## Minimum direct gap and effective electron mass of crystals of four elements: calculated values

Below are 12 crystals of four elements. Their minimum direct gap and effective electron mass were computed at the PBEsol level with FLEUR. The geometries used here come from an earlier relaxation with PBE.

```
crystal	minimum direct gap (eV)	electron mass (mₑ)
RbGeIBr2 (P4/mmm)	0.39	0.082
YScAl2N4 (Cmmm)	0.74	0.236
LiCuIBr (R3m)	1.09	0.232
AlAgSeS (I2_12_12_1)	1.37	0.162
LaBe2N2Cl (P-6m2)	1.38	0.695
LuBe2N2Cl (P-6m2)	1.54	0.891
YBe2N2Cl (P-6m2)	1.57	1.037
LiSn2BiO6 (P4/mmm)	2.49	0.345
Cs2RbYCl6 (Fm-3m)	4.83	0.437
Cs2LiYCl6 (Fm-3m)	4.85	1.495
LaLuAl2O6 (R32)	4.88	1.632
K2NaAlF6 (Fm-3m)	6.71	0.534
```

Next we compare the minimum direct gap with the effective electron mass. Crystals with a larger minimum direct gap mostly have a larger effective electron mass as well. An example against the trend is LiSn2BiO6 compared with LaBe2N2Cl. With 2.49 eV against 1.38 eV, LiSn2BiO6 has the larger minimum direct gap. Its effective electron mass, however, is smaller: 0.345 mₑ against 0.695 mₑ. The largest minimum direct gap in the table belongs to K2NaAlF6, at 6.71 eV. The smallest belongs to RbGeIBr2, at 0.39 eV. Of the crystals in the table, 4 contain nitrogen. Their average minimum direct gap is 1.31 eV. For the remaining crystals the average is 3.33 eV. Take Cs2RbYCl6 (minimum direct gap 4.83 eV) and LaLuAl2O6 (minimum direct gap 4.88 eV). These values are close. The effective electron masses, 0.437 mₑ and 1.632 mₑ, are not.